## Survey of volume per atom, Debye temperature, density and shear modulus across crystals that contain cadmium

Below are 18 crystals that contain cadmium. For each, the volume per atom, Debye temperature, density and shear modulus were calculated with PET-MAD-S 1.6, using UPET.

| crystal | structure | volume per atom (Å³) | elastic Debye temperature (K) | density (g/cm³) | shear modulus (GPa) |
|---|---|---|---|---|---|
| Na6ZnCd2 | C2/m | 28.51 | 170.5 | 2.77 | 6.78 |
| Mg5Cd | P-62m | 21.88 | 313.4 | 2.96 | 20.65 |
| CdSi4 | Fmmm | 18.84 | 280.1 | 3.96 | 19.46 |
| Zn3CdSeS3 | Amm2 | 21.74 | 285.4 | 4.62 | 26.34 |
| Mg2Cd2Te3Se | R3m | 32.71 | 175.5 | 4.67 | 13.13 |
| Zn3Cd2SeS4 | Cm | 22.33 | 273.3 | 4.67 | 24.81 |
| Cd3SeS2 | I-4m2 | 26.46 | 192.6 | 5.02 | 14.64 |
| Zn3CdTeSeS2 | Cm | 23.93 | 252.5 | 5.02 | 23.94 |
| Sr2CdSe2F2 | P-4m2 | 22.39 | 278.3 | 5.12 | 28.69 |
| Zn2Cd3TeSe4 | Cm | 27.40 | 207.0 | 5.52 | 19.32 |
| ZnCd3Te2Se2 | Cmm2 | 30.24 | 186.4 | 5.60 | 16.95 |
| Cd5HgTe3S3 | P3m1 | 30.16 | 157.1 | 5.70 | 12.06 |
| BaCd2Sb2 | P-3m1 | 32.70 | 185.2 | 6.15 | 19.58 |
| ZnCd2HgTe2Se2 | Pm | 30.41 | 171.8 | 6.17 | 15.88 |
| CdTe | P6_422 | 31.37 | 170.9 | 6.35 | 16.55 |
| CdHgSeS | P222_1 | 27.51 | 163.0 | 6.40 | 13.72 |
| LaY2Cd3 | P-3m1 | 27.38 | 204.6 | 6.61 | 22.57 |
| CdHg2Te2S | P3m1 | 32.05 | 139.8 | 6.91 | 12.10 |

Among these crystals, the Debye temperature of Mg5Cd is highest, namely 313.4 K. That of CdHg2Te2S is lowest, namely 139.8 K. Crystals with a higher shear modulus tend to have a higher Debye temperature as well. The rule is not strict. Compare Zn3Cd2SeS4 and Mg5Cd. The shear modulus of Zn3Cd2SeS4 is higher, at 24.81 GPa against 20.65 GPa. Yet its Debye temperature is lower: 273.3 K against 313.4 K.